Calculated volume per atom, minimum optical phonon frequency and maximum zone-centre phonon frequency without LO shift of elemental crystals

The table below lists the volume per atom, minimum optical phonon frequency and maximum zone-centre phonon frequency without LO shift of 12 elemental crystals. All values were calculated with PET-OMAD-S in UPET 0.3.1.

| crystal | volume per atom (Å³) | min. optical phonon at Γ (cm⁻¹) | max. phonon at Γ, no LO shift (cm⁻¹) |
|---|---|---|---|
| C (Ia-3) | 5.51 | 813 | 1322.69 |
| P (R-3m) | 14.93 | 237 | 307.07 |
| Ge (Ia-3) | 20.86 | 62 | 249.95 |
| As (R-3m) | 20.72 | 145 | 231.87 |
| Ti (hcp) | 16.72 | 136 | 227.71 |
| Cu (R-3m) | 11.33 | 93 | 226.63 |
| Ir (hcp) | 14.04 | 127 | 202.09 |
| Nb (hcp) | 18.05 | -58 | 201.56 |
| Sn (Ia-3) | 31.31 | 19 | 174.52 |
| Sb (R-3m) | 29.77 | 92 | 135.46 |
| In (P6_3/mmc) | 25.64 | 20 | 111.96 |
| Bi (I4_1/amd) | 32.33 | 29 | 74.44 |

Crystals with a higher maximum zone-centre phonon frequency without LO shift generally also had a higher minimum optical phonon frequency. This did not hold for Ge and Ir. The maximum zone-centre phonon frequency without LO shift of Ge, 249.95 cm⁻¹, exceeded that of Ir, 202.09 cm⁻¹, but the minimum optical phonon frequency of Ge was lower, at 62 cm⁻¹ against 127 cm⁻¹.

The tendency was also broken by Nb, whose maximum zone-centre phonon frequency without LO shift of 201.56 cm⁻¹ was higher than the 74.44 cm⁻¹ of Bi, even though its minimum optical phonon frequency was lower, at -58 cm⁻¹ compared with 29 cm⁻¹ for Bi. The highest minimum optical phonon frequency in the table was found for C (813 cm⁻¹), the lowest for Nb (-58 cm⁻¹). The phonon frequencies were listed in the table, with imaginary frequencies given as negative numbers. Any such frequency meant that the structure was not stable as given.